## Crystals of space group Pm-3n and their volumes per atom

The calculations cover 8 crystals of space group Pm-3n. They were run with PBEsol in the unnamed code. The table collects the resulting volumes per atom. The mean atomic mass is not a calculated result. It follows directly from the formula.

```
crystal  volume per atom (Å³)  mean atomic mass (u)
K                       71.32                  39.1
Zr                      22.05                  91.2
Nb3O                    14.83                  73.7
Ti3Hg                   16.78                  86.0
Al                      16.60                  27.0
ZnO                     14.45                  40.7
W3O                     14.10                 141.9
Cr                      11.30                  52.0
```

The volume per atom and the mean atomic mass show no clear relation in this table. K has the largest volume per atom here, 71.32 Å³. Cr has the smallest, 11.30 Å³. The volume per atom of Ti3Hg is 16.78 Å³, and that of Al is 16.60 Å³. These are close. The mean atomic mass is not: 86.0 u for Ti3Hg, 27.0 u for Al.